A look at bulk modulus, minimum optical phonon frequency, maximum zone-centre phonon frequency without LO shift and Young's modulus in crystals that contain magnesium

Here are 9 crystals that contain magnesium, each with its bulk modulus, minimum optical phonon frequency, maximum zone-centre phonon frequency without LO shift and Young's modulus. The numbers come from calculations with SevenNet-l3i5, run in SevenNet 0.13.0.

<table>
<tr><th>crystal</th><th>structure</th><th>bulk modulus (GPa)</th><th>min. optical phonon at Γ (cm⁻¹)</th><th>max. phonon at Γ, no LO shift (cm⁻¹)</th><th>Young's modulus (GPa)</th></tr>
<tr><td>MgGeN2</td><td>P3m1</td><td>136</td><td>151.29</td><td>778.2</td><td>167.42</td></tr>
<tr><td>MgZn2CdS4</td><td>Amm2</td><td>54</td><td>31.73</td><td>344.3</td><td>43.62</td></tr>
<tr><td>Mg5Zn2O7</td><td>Immm</td><td>151</td><td>107.87</td><td>575.9</td><td>218.78</td></tr>
<tr><td>Mg2SiGeO6</td><td>Cc</td><td>96</td><td>94.70</td><td>977.4</td><td>131.72</td></tr>
<tr><td>Mg4Zr2SiGeN8</td><td>P1</td><td>139</td><td>121.90</td><td>774.1</td><td>147.33</td></tr>
<tr><td>MgZn2CdTe4</td><td>Cm</td><td>39</td><td>32.17</td><td>240.3</td><td>41.05</td></tr>
<tr><td>Mg3BN3</td><td>P4/mmm</td><td>110</td><td>142.19</td><td>1774.4</td><td>130.82</td></tr>
<tr><td>MgMn2Ni4Si</td><td>R-3m</td><td>124</td><td>89.34</td><td>296.4</td><td>89.05</td></tr>
<tr><td>Mg4ZnO5</td><td>I4/m</td><td>150</td><td>182.95</td><td>488.8</td><td>226.67</td></tr>
</table>

In most cases, the crystals with the higher Young's modulus also show the higher bulk modulus. Mg2SiGeO6 and MgMn2Ni4Si go against this tendency. Mg2SiGeO6 has the higher Young's modulus, 131.72 GPa against 89.05 GPa. Yet its bulk modulus is lower, 96 GPa against 124 GPa. Of all the crystals here, Mg5Zn2O7 has the highest bulk modulus, at 151 GPa. MgZn2CdTe4 has the lowest, at 39 GPa.